## Computed maximum atomic spin moment and band gap across crystals of space group Cmc2_1

Calculations with GPAW at the PBEsol level have now been completed for 10 crystals of space group Cmc2_1, and the table gives their maximum atomic spin moment and band gap. The mean atomic mass is not a calculated result but follows from the formula. Band gaps calculated with PBEsol are usually smaller than measured ones.

| crystal | max. spin moment of an atom (μB) | mean atomic mass (u) | band gap (eV) |
|---|---|---|---|
| TaVO4 | 1.819 | 49 | 0.223 |
| Li2FeSe3 | 2.405 | 51 | 0.000 |
| MnS | 3.776 | 43 | 1.117 |
| MgCu2O3 | 0.475 | 33 | 0.000 |
| MnSe | 3.917 | 67 | 1.304 |
| MgCo2O3 | 2.510 | 32 | 0.000 |
| MnTe | 3.923 | 91 | 1.130 |
| NiO | 1.314 | 37 | 0.000 |
| Li2FeS3 | 1.761 | 28 | 0.000 |
| Li2FeO3 | 2.614 | 20 | 0.293 |

Crystals with a larger band gap mostly have a larger maximum atomic spin moment as well, though not in every case. Against this trend, TaVO4 has a larger band gap than MgCo2O3 (0.223 eV and 0.000 eV), but its maximum atomic spin moment of 1.819 μB is smaller than the 2.510 μB of MgCo2O3. With one element moving down its group, the maximum atomic spin moment rises throughout: MnS 3.776 μB, MnSe 3.917 μB, MnTe 3.923 μB.